We report calculated net spin moment per atom, degree of spin polarisation near the Fermi level and Fermi velocity for 14 crystals of space group P4/mmm. Calculations used WC in FLEUR MaX-R8.1. Structural relaxation was performed with PBEsol before the property calculations.

| crystal | net moment per atom (μB) | degree of spin polarisation (%) | mean Fermi velocity (×10⁵ m/s) |
|---|---|---|---|
| Eu2TeS | 3.471 | 94.4 | 0.622 |
| FeCo2Pd | 1.605 | 64.0 | 3.462 |
| NiCu | 0.234 | 58.1 | 2.919 |
| ZrCrCN | 0.629 | 56.9 | 3.398 |
| HfCrC2 | 0.379 | 50.0 | 3.160 |
| Ga2FeCo | 0.085 | 48.7 | 2.700 |
| MnFe3 | 1.774 | 42.1 | 2.499 |
| Mn2CoNi | 2.160 | 41.9 | 2.461 |
| Mn2GaRh | 1.850 | 29.5 | 2.963 |
| Al2CoIr | 0.052 | 19.1 | 3.961 |
| LaMnZn2 | 0.816 | 13.6 | 3.724 |
| TiTaCu2 | 0.097 | 4.4 | 2.143 |
| LaVZn2 | 0.441 | 3.3 | 2.420 |
| Zn2FeW | 0.651 | 2.7 | 4.637 |

No clear relation between degree of spin polarisation near the Fermi level and net spin moment per atom is apparent in this set. The net spin moment per atom of Eu2TeS, 3.471 μB, is the maximum of the set. The minimum, 0.052 μB, belongs to Al2CoIr. The net spin moment per atom averages 1.650 μB over the 4 entries that contain manganese and 0.764 μB over all other entries.